We calculated the c-axis phonon-limited resistivity at 300 K and Drude plasma energy of 8 crystals of two elements with PBEsol, running the calculations in the unnamed plane-wave code. The table gathers the results.

| crystal | structure | c-axis phonon-limited resistivity at 300 K (μΩ cm) | Drude plasma energy (eV) |
|---|---|---|---|
| AlRu5 | P-62m | 57.37 | 4.3 |
| Ta2Nb | CdI2 type | 18.89 | 7.2 |
| MgPd3 | I4/mmm | 14.30 | 3.7 |
| CuPt3 | P4/mmm | 12.18 | 7.1 |
| NbW | P4/mmm | 8.96 | 7.1 |
| Al4Ag | I4/mmm | 8.30 | 9.1 |
| CoW | P4/mmm | 7.76 | 6.5 |
| LiAg | I4_1/amd | 4.59 | 6.8 |

If you look for a link between c-axis phonon-limited resistivity at 300 K and Drude plasma energy here, you will not find a clear one. Start by finding the ends of the range. AlRu5 has the highest c-axis phonon-limited resistivity at 300 K in the table, 57.37 μΩ cm, and LiAg has the lowest c-axis phonon-limited resistivity at 300 K, 4.59 μΩ cm.